**Table of density, lattice parameter a and minimum direct gap for crystals of space group Fd-3m**

Calculated data: density, lattice parameter a and minimum direct gap of 10 crystals of space group Fd-3m. Method: WC. Program: Quantum ESPRESSO. Mean atomic mass does not depend on the calculations. The formula fixes it.

```
crystal,density (g/cm³),a (Å),minimum direct gap (eV),mean atomic mass (u)
CsAlO2,4.8,8.123,4.379,48
CO2,2.3,6.313,4.033,15
RbAlO2,3.7,8.056,3.365,36
Si3N4,4.0,7.761,3.291,20
KAlO2,2.5,8.024,2.954,25
GeO2,2.8,7.950,2.752,35
Ge3N4,6.5,8.247,2.106,39
SnO2,2.9,8.877,1.410,50
Hf3N4,10.7,9.009,0.989,84
Sn3N4,7.3,9.081,0.305,59
```

For minimum direct gap, the top value is 4.379 eV, for CsAlO2. The bottom value is 0.305 eV, for Sn3N4. The minimum direct gap mostly runs against the lattice parameter a. A larger lattice parameter a tends to mean a smaller minimum direct gap. Compare CsAlO2 with Si3N4. CsAlO2 has the larger lattice parameter a (8.123 Å against 7.761 Å), but its minimum direct gap is larger (4.379 eV against 3.291 eV). RbAlO2 and GeO2 also break the trend. RbAlO2 has the larger lattice parameter a (8.056 Å against 7.950 Å), but its minimum direct gap of 3.365 eV is larger than the 2.752 eV of GeO2. Split the table by whether the crystals contain oxygen. The 6 that do have a mean minimum direct gap of 3.149 eV. The others average 1.673 eV. The series Si3N4 3.291 eV, Ge3N4 2.106 eV, Sn3N4 0.305 eV replaces one element by the next one down its group. The minimum direct gap decreases every time.